For 8 crystals that contain niobium, the density of states near the Fermi level and Fermi velocity were computed with PBEsol in FLEUR MaX-R8.1. The table shows them. Before these calculations, the structures were relaxed with PBE, a different method. The mean atomic masses are taken from the formulas and were not calculated.

```json
[
  {"crystal": "NbB2 (P6/mmm)", "DOS within 0.2 eV of the Fermi level (states/eV per atom)": 0.342, "mean Fermi velocity (×10⁵ m/s)": 8.157, "mean atomic mass (u)": 38},
  {"crystal": "NbMoN2 (P-6m2)", "DOS within 0.2 eV of the Fermi level (states/eV per atom)": 0.455, "mean Fermi velocity (×10⁵ m/s)": 4.815, "mean atomic mass (u)": 54},
  {"crystal": "NbVSiGe (Pmmm)", "DOS within 0.2 eV of the Fermi level (states/eV per atom)": 0.653, "mean Fermi velocity (×10⁵ m/s)": 4.875, "mean atomic mass (u)": 61},
  {"crystal": "NbS (NiAs type)", "DOS within 0.2 eV of the Fermi level (states/eV per atom)": 1.315, "mean Fermi velocity (×10⁵ m/s)": 2.889, "mean atomic mass (u)": 62},
  {"crystal": "NbMn (R-3m)", "DOS within 0.2 eV of the Fermi level (states/eV per atom)": 1.000, "mean Fermi velocity (×10⁵ m/s)": 4.448, "mean atomic mass (u)": 74},
  {"crystal": "TaNbN2 (P4/mmm)", "DOS within 0.2 eV of the Fermi level (states/eV per atom)": 0.412, "mean Fermi velocity (×10⁵ m/s)": 8.478, "mean atomic mass (u)": 75},
  {"crystal": "YNb (R-3m)", "DOS within 0.2 eV of the Fermi level (states/eV per atom)": 1.318, "mean Fermi velocity (×10⁵ m/s)": 4.354, "mean atomic mass (u)": 91},
  {"crystal": "YNbZnPt (Pm)", "DOS within 0.2 eV of the Fermi level (states/eV per atom)": 0.898, "mean Fermi velocity (×10⁵ m/s)": 2.484, "mean atomic mass (u)": 111}
]
```

Of the crystals in the table, TaNbN2 has the highest Fermi velocity, 8.478 ×10⁵ m/s, and YNbZnPt the lowest Fermi velocity, 2.484 ×10⁵ m/s. Crystals with a higher Fermi velocity mostly have a lower density of states near the Fermi level, though not without exceptions. YNb and YNbZnPt go against this. The Fermi velocity of YNb is higher (4.354 ×10⁵ m/s against 2.484 ×10⁵ m/s), but its density of states near the Fermi level is higher (1.318 states/eV per atom against 0.898 states/eV per atom).